Table of crystals that contain titanium with their density of states near the Fermi level, Fermi velocity, mean nearest-neighbour distance and formation energy

For 10 crystals that contain titanium, the table gives the density of states near the Fermi level, Fermi velocity, mean nearest-neighbour distance and formation energy that LDA calculations in GPAW yield.

| crystal | DOS within 0.2 eV of the Fermi level (states/eV per atom) | mean Fermi velocity (×10⁵ m/s) | mean nearest-neighbour distance (Å) | formation energy (eV/atom) |
|---|---|---|---|---|
| TiPd2Sn (Heusler) | 0.6 | 3.40 | 2.737 | −0.64 |
| TiAgIrMo (Pmm2) | 0.9 | 2.87 | 2.711 | −0.10 |
| TiTaCuRu (P4mm) | 0.6 | 3.02 | 2.603 | −0.24 |
| TiVGe2 (P-6m2) | 0.7 | 3.99 | 2.589 | −0.37 |
| TiAlCu (I4mm) | 0.7 | 2.96 | 2.557 | −0.31 |
| TiSe2 (CdI2 type) | 0.3 | 4.53 | 2.512 | −1.16 |
| HfTiB2 (P4/mmm) | 0.6 | 6.17 | 2.307 | −0.32 |
| HfTiCN (P4/mmm) | 0.3 | 6.95 | 2.186 | −1.57 |
| TiMoC2 (P-3m1) | 0.5 | 3.05 | 2.174 | −0.23 |
| TiTaN2 (P4/mmm) | 0.4 | 9.01 | 2.130 | −1.76 |

When we move to crystals whose Fermi velocity is higher, the density of states near the Fermi level mostly becomes lower. Compare TiVGe2 with TiTaCuRu: the Fermi velocity is 3.99 ×10⁵ m/s for TiVGe2 and 3.02 ×10⁵ m/s for TiTaCuRu, while the density of states near the Fermi level is 0.7 states/eV per atom and 0.6 states/eV per atom. So the crystal with the higher Fermi velocity here has the higher density of states near the Fermi level.